Scope: 9 crystals with the fluorite structure. Quantities: band gap, volume per atom and density of states near the Fermi level. All were calculated with MS2 in VASP.

```
crystal  band gap (eV)  volume per atom (Å³)  DOS within 0.2 eV of the Fermi level (states/eV per atom)
LuH2             0.000                 10.29                                                        0.2
YH2              0.000                 11.63                                                        0.2
ScH2             0.000                  9.01                                                        0.2
LaH2             0.000                 14.88                                                        0.3
PtSn2            0.000                 22.13                                                        0.3
GeSn2            0.000                 26.68                                                        0.4
IrSn2            0.000                 21.11                                                        0.4
AuSn2            0.000                 24.54                                                        0.5
PrO2             0.000                 13.09                                                        1.6
```

The volume per atom of GeSn2 is the largest in the set (26.68 Å³). The volume per atom of ScH2 is the smallest (9.01 Å³). In most cases, a larger volume per atom goes with a higher density of states near the Fermi level. PtSn2 and PrO2 do not fit. With 22.13 Å³ against 13.09 Å³, PtSn2 has the larger volume per atom. Its density of states near the Fermi level, 0.3 states/eV per atom, is nonetheless lower than that of PrO2, 1.6 states/eV per atom. Grouped by whether they contain tin: mean volume per atom is 23.61 Å³ for the 4 that do and 11.78 Å³ for those that do not. Moving down the group in ScH2 9.01 Å³, YH2 11.63 Å³, LaH2 14.88 Å³, the volume per atom increases every time.